# Point defects in crystals that contain nickel and their change in volume per atom, density of states near the Fermi level and distance to the site's neighbours

This table gives change in volume per atom, density of states near the Fermi level and distance to the site's neighbours for 9 point defects in crystals that contain nickel. The values are not measured. They were calculated with PBE, using VASP.

```
crystal      crystal structure                      defect  change in volume (%)  DOS within 0.4 eV of the Fermi level (states/eV per atom)  mean distance to neighbours (Å)
CoNiRu                    P3m1                      25% Au                 3.350                                                      1.393                           2.6470
Ti3Ni4                     R-3                    12.5% Pt                 3.264                                                      0.944                           2.5949
Co3NiSi8                 Pm-3m  Ru-doped, cell of 48 atoms                 1.039                                                      0.327                           2.4292
Fe2Ni2PdPt3               Cmmm                    16.7% Au                 0.980                                                      0.976                           2.7249
NiB                       Cmcm                    8.33% Cu                 0.945                                                      0.348                           2.2159
Fe2Ni                   I4/mmm                    11.1% Cu                 0.758                                                      0.825                           2.5242
NiRu                      R-3m  Al-doped, cell of 32 atoms                 0.670                                                      1.429                           2.6398
LuNi2              cubic Laves                    12.5% Sc                -0.876                                                      0.765                           2.9446
Ni2Ge                     Pnma                      25% Si                -1.838                                                      0.467                           2.4553
```

In general, the density of states near the Fermi level is higher where the distance to the site's neighbours is larger, although there are exceptions. LuNi2 with 12.5% Sc and Al-doped NiRu do not follow this tendency. LuNi2 with 12.5% Sc has the larger distance to the site's neighbours (2.9446 Å against 2.6398 Å), but its density of states near the Fermi level is lower (0.765 states/eV per atom against 1.429 states/eV per atom).